Table of lattice parameter c, mean nearest-neighbour distance and density of states near the Fermi level: crystals of space group Cmcm that contain silicon

The table below lists the lattice parameter c, mean nearest-neighbour distance and density of states near the Fermi level of 9 crystals of space group Cmcm that contain silicon. I calculated all values with optB88-vdW in CP2K.

| crystal | c (Å) | mean nearest-neighbour distance (Å) | DOS within 0.2 eV of the Fermi level (states/eV per atom) |
|---|---|---|---|
| BaSi | 4.132 | 2.9600 | 0.339 |
| SrSi | 4.034 | 2.8751 | 0.347 |
| AuPdSi2 | 3.652 | 2.5429 | 0.389 |
| AgPdSi2 | 3.695 | 2.5494 | 0.399 |
| LiPdSi2 | 3.744 | 2.5255 | 0.405 |
| CaSi | 3.889 | 2.7655 | 0.415 |
| HgPdSi2 | 3.709 | 2.5854 | 0.440 |
| NaPdSi2 | 3.806 | 2.5772 | 0.442 |
| YSi | 3.845 | 2.7386 | 0.525 |

Crystals with a larger mean nearest-neighbour distance mostly have a larger lattice parameter c as well. I note an exception in AgPdSi2 and LiPdSi2: AgPdSi2 has the larger mean nearest-neighbour distance (2.5494 Å, against 2.5255 Å for LiPdSi2), while its lattice parameter c of 3.695 Å is smaller than the 3.744 Å of LiPdSi2. I average the lattice parameter c separately: 3.721 Å for the 5 crystals that contain palladium, and 3.975 Å for the rest.